Computed band gap, effective electron mass and volume per atom of crystals that contain zinc

The table lists band gap, effective electron mass and volume per atom for 13 crystals that contain zinc. All values were calculated with PBE in the unnamed code.

\begin{tabular}{lrrr}
\hline
crystal & band gap (eV) & electron mass (mₑ) & volume per atom (Å³) \\
\hline
Mg4ZnCd2O7 (Cm) & 1.1 & 0.24 & 11.0 \\
Mg3Zn3Al3GaO12 (Cm) & 2.4 & 0.29 & 11.0 \\
MgZnGe4O10 (Amm2) & 1.7 & 0.25 & 11.1 \\
Zn2Ga2CdO6 (R3m) & 0.4 & 0.14 & 12.2 \\
ZrTiZn2O6 (C2/m) & 2.3 & 1.24 & 12.8 \\
CaZn3O4 (Pm) & 1.3 & 0.22 & 13.5 \\
CaZn4CdO6 (Cm) & 0.9 & 0.18 & 13.9 \\
Ba3Nb2ZnO9 (P-3m1) & 2.9 & 0.92 & 14.1 \\
Mg6ZnS7 (R-3m) & 1.9 & 0.41 & 17.7 \\
ZnSnO2 (Imma) & 1.6 & 0.31 & 18.9 \\
Zn3Cd2Se2S3 (Cm) & 1.2 & 0.11 & 23.7 \\
ZnTe (wurtzite) & 1.1 & 0.08 & 29.5 \\
ZnCd4Te5 (Imm2) & 0.6 & 0.06 & 34.8 \\
\hline
\end{tabular}

Of all entries, Ba3Nb2ZnO9 has the largest band gap (2.9 eV) and Zn2Ga2CdO6 the smallest (0.4 eV). As a rule, the entries with a larger effective electron mass are also those with a larger band gap.

Compare Zn2Ga2CdO6 with ZnTe. Zn2Ga2CdO6 has the larger effective electron mass, 0.14 mₑ against 0.08 mₑ, and still its band gap of 0.4 eV is smaller than the 1.1 eV of ZnTe. The tendency also fails for CaZn4CdO6 and Zn3Cd2Se2S3. Although CaZn4CdO6 has the larger effective electron mass of the two (0.18 mₑ versus 0.11 mₑ), its band gap is smaller: 0.9 eV against 1.2 eV. The 5 crystals that contain cadmium have a mean band gap of 0.8 eV, the others one of 1.9 eV.

PBE tends to overestimate volumes slightly, and the densities it gives are therefore slightly too low.